The table below contains 10 crystals of space group P-43m that contain tin. For each of them it gives the formation energy and mean nearest-neighbour distance, which were calculated with r2SCAN using VASP.

```
crystal	formation energy (eV/atom)	mean nearest-neighbour distance (Å)
Si4Ge3Sn	0.0816	2.44
Y4Pt4GeSn3	-1.1041	2.83
SnC7	1.3465	1.71
Cu4SnAs4	0.1382	2.40
Ti4PdPt3Sn4	-0.8686	2.66
Zr3Ge4Sn	0.1978	2.66
GeSn4C3	0.7584	2.28
V3Ge4Sn	0.6841	2.48
Cu4SnP4	0.0880	2.31
GeSn3C4	0.6456	2.08
```

Looking at the formation energy and the mean nearest-neighbour distance side by side, one tends to fall as the other rises. V3Ge4Sn and Cu4SnP4 go against this tendency. The formation energy of V3Ge4Sn (0.6841 eV/atom) is higher than that of Cu4SnP4 (0.0880 eV/atom), yet its mean nearest-neighbour distance (2.48 Å) is larger than the mean nearest-neighbour distance of Cu4SnP4 (2.31 Å). The formation energy ranges from -1.1041 eV/atom for Y4Pt4GeSn3 to 1.3465 eV/atom for SnC7. If the table is split into the 3 crystals that contain carbon and the rest, the mean formation energy is 0.9168 eV/atom for the first group and -0.1119 eV/atom for the second.